Below are bulk modulus, volume per atom and Fermi velocity of 7 crystals of two elements. None of the values is measured. They were computed in VASP with PBEsol. The formula determines the mean atomic mass. No calculation was involved.

| crystal | bulk modulus (GPa) | volume per atom (Å³) | mean atomic mass (u) | mean Fermi velocity (×10⁵ m/s) |
|---|---|---|---|---|
| NbW3 (Fm-3m) | 289.62 | 16.1 | 161.1 | 7.8 |
| TiN (zinc blende) | 215.71 | 11.8 | 30.9 | 5.1 |
| FePd3 (P4/mmm) | 198.29 | 13.9 | 93.8 | 4.5 |
| CuAg (P3m1) | 134.79 | 14.2 | 85.7 | 11.2 |
| CePt (CsCl type) | 110.11 | 21.5 | 167.6 | 1.8 |
| InBi (R-3m) | 50.00 | 28.5 | 161.9 | 11.3 |
| NaHg (CsCl type) | 23.16 | 24.3 | 111.8 | 10.7 |

Sorting by mean atomic mass roughly sorts by volume per atom too. The crystals with a higher mean atomic mass mostly show a larger volume per atom. Compare NbW3 with NaHg. The mean atomic mass of NbW3 is higher, at 161.1 u against 111.8 u. The volume per atom of NbW3 is smaller, at 16.1 Å³ against 24.3 Å³. This breaks the trend. The volume per atom spans from 11.8 Å³ for TiN to 28.5 Å³ for InBi.